For 9 crystals that contain tellurium the table gives density and volume per atom. The numbers were calculated with PBE, run in VASP 6.6.1. The formula alone gives the mean atomic mass. It does not depend on the calculations.

| crystal | structure | density (g/cm³) | volume per atom (Å³) | mean atomic mass (u) |
|---|---|---|---|---|
| Zn5Cd2Te | P3 | 6.300 | 22.4 | 85 |
| Cd2TeO | Pna2_1 | 6.175 | 24.8 | 92 |
| AsTe5 | R-3m | 6.073 | 32.5 | 119 |
| RbGa3Te2 | P6/mmm | 4.890 | 31.1 | 92 |
| MgBe2Te3 | P3m1 | 4.465 | 26.4 | 71 |
| Be3Te2Se | R3m | 4.333 | 23.1 | 60 |
| Mg5NiTe6 | P-4m2 | 4.042 | 32.4 | 79 |
| Be3Te2O | P4mm | 4.026 | 20.5 | 50 |
| Mg5Te2 | P3m1 | 3.408 | 26.2 | 54 |

Zn5Cd2Te has the highest density in the table, 6.300 g/cm³, while Mg5Te2 has the lowest, 3.408 g/cm³. As the mean atomic mass goes up, the density mostly goes up with it. Compare AsTe5 and Zn5Cd2Te. The mean atomic mass of AsTe5 is higher (119 u against 85 u), but its density is lower (6.073 g/cm³ against 6.300 g/cm³). Why is AsTe5 less dense than Zn5Cd2Te when its atoms are heavier? Density is mean atomic mass over volume per atom. The volume per atom of AsTe5 is 32.5 Å³, against 22.4 Å³ for Zn5Cd2Te, and that more than cancels the extra mass. The mean density is 3.972 g/cm³ for the 3 crystals that contain magnesium and 5.300 g/cm³ for all the others.